## Computed distance to the site's neighbours and change in volume per atom across point defects in crystals that contain tantalum

For 11 point defects in crystals that contain tantalum, the distance to the site's neighbours and change in volume per atom were calculated with SevenNet-0 using SevenNet. The results are given below.

```
crystal	crystal structure	defect	mean distance to neighbours (Å)	change in volume (%)
TaNbCN	Amm2	Zr-doped, cell of 24 atoms	2.26	0.992
TaNbCo4	F-43m	Hf-doped, cell of 24 atoms	2.86	0.907
TiTa2Co9	P3m1	3.7% Ru	2.38	0.737
Li2TaNbO6	R3	Mg-doped, cell of 40 atoms	2.13	0.681
Ta3NbN4O4	Cm	12.5% C	1.99	0.666
Ta3VO10	Pm	5% N	2.03	0.297
Ti5TaAl2C4	P3m1	25% Zn	3.01	0.152
TaBiO4	P-1	Hf-doped, cell of 24 atoms	2.10	-0.435
KLiTa2O6	R3	Sr-doped, cell of 40 atoms	2.78	-0.647
TaNb3N4	Pmm2	8.33% V	2.24	-0.791
TaIrO4	Pmn2_1	V-doped, cell of 24 atoms	2.09	-1.361
```

- The distance to the site's neighbours varies without clear dependence on the change in volume per atom in this table.
- For the 5 crystals that contain niobium, the mean change in volume per atom is 0.491 %. For the remaining crystals it is -0.210 %.
- At 0.992 %, the change in volume per atom of Zr-doped TaNbCN is the largest in the set. That of V-doped TaIrO4, -1.361 %, is the smallest.